Calculations with r2SCAN, run in GPAW, provide the band gaps of the 7 crystals of three elements below. The crystal structures come from an earlier relaxation with a different method, PBEsol. The mean atomic mass listed here derives from the formula and needs no calculation.

```
crystal   structure  band gap (eV)  mean atomic mass (u)
Al2SbP         P3m1          0.710                 51.67
Ga3AsP2        P3m1          1.673                 57.67
MgHgSe2         R3m          0.740                 95.71
ScNbO4           Pc          3.137                 33.64
Al3Cu2Ir       Cmmm          0.000                 66.71
Pb3Te2Se      P-6m2          0.683                159.30
AlGa3O6          Cm          3.412                 33.21
```

As a rule, the mean atomic mass is lower where the band gap is larger, with some exceptions. One exception involves Ga3AsP2 and Al2SbP. The band gap of Ga3AsP2 (1.673 eV) exceeds that of Al2SbP (0.710 eV), while its mean atomic mass (57.67 u) is higher than that of Al2SbP (51.67 u). The band gap ranges from 0.000 eV for Al3Cu2Ir to 3.412 eV for AlGa3O6.